Calculated lattice parameter a and basal-plane product of resistivity and mean free path for crystals of space group P3m1

We calculated the lattice parameter a and basal-plane product of resistivity and mean free path of 6 crystals of space group P3m1 with r2SCAN. The runs were done in VASP 6.6.1. The table below collects the results. Unlike the other columns, the mean atomic mass comes from the formula.

| crystal | a (Å) | basal-plane product of resistivity and mean free path (×10⁻¹⁶ Ω m²) | mean atomic mass (u) |
|---|---|---|---|
| WGeC2 | 3.186 | 18.0 | 70.12 |
| AlWC2 | 3.310 | 17.8 | 58.71 |
| WSiC2 | 3.108 | 16.6 | 58.99 |
| NbSi2C3 | 3.166 | 15.9 | 30.85 |
| Al2CuAg | 2.850 | 11.3 | 56.34 |
| ZrHfTiN3 | 3.158 | 7.7 | 59.93 |

The basal-plane product of resistivity and mean free path spans from 7.7 ×10⁻¹⁶ Ω m² for ZrHfTiN3 to 18.0 ×10⁻¹⁶ Ω m² for WGeC2. A larger basal-plane product of resistivity and mean free path usually goes with a larger lattice parameter a in this set. An exception appears for WGeC2 and AlWC2. Their basal-plane products of resistivity and mean free path are 18.0 ×10⁻¹⁶ Ω m² and 17.8 ×10⁻¹⁶ Ω m², so the basal-plane product of resistivity and mean free path of WGeC2 is larger. Their lattice parameters a are 3.186 Å and 3.310 Å, so the lattice parameter a of WGeC2 is smaller.